# Films that contain oxygen: ionisation energy, minimum direct gap and electron affinity

The ionisation energy, minimum direct gap and electron affinity of 8 films that contain oxygen are given in the table below. None of these values is measured: each was calculated with r2SCAN in VASP. The crystal structures had already been relaxed with PBE before these calculations were done.

\begin{tabular}{lrrrrr}
\hline
crystal & crystal structure & film & ionisation energy (eV) & minimum direct gap (eV) & electron affinity (eV) \\
\hline
Rh2O3(0001) & R-3c & 7.0 Å & 5.055 & 0.594 & 4.52 \\
SnO2(100) & rutile & 4.8 Å & 8.426 & 2.328 & 6.21 \\
Ta2O5(010) & Pmmn & 13.1 Å & 5.890 & 2.404 & 4.51 \\
TaNbO5(010) & Cm & 9.6 Å & 6.511 & 2.523 & 4.03 \\
Ga2O3(100) & C2/m & 12.1 Å & 7.394 & 2.609 & 4.80 \\
LiGeBO4(100) & I-4 & 11.4 Å & 7.578 & 4.011 & 3.63 \\
SiO2(110) & I-42d & 7.1 Å & 8.471 & 4.164 & 4.34 \\
KClO3(100) & Pnma & 13.8 Å & 6.803 & 5.839 & 0.98 \\
\hline
\end{tabular}

In most cases a larger electron affinity goes with a smaller minimum direct gap. One exception concerns Ga2O3(100) and Ta2O5(010). The electron affinity is larger for Ga2O3(100) (4.80 eV) than for Ta2O5(010) (4.51 eV), while the minimum direct gap of Ga2O3(100), at 2.609 eV, is larger than that of Ta2O5(010), at 2.404 eV.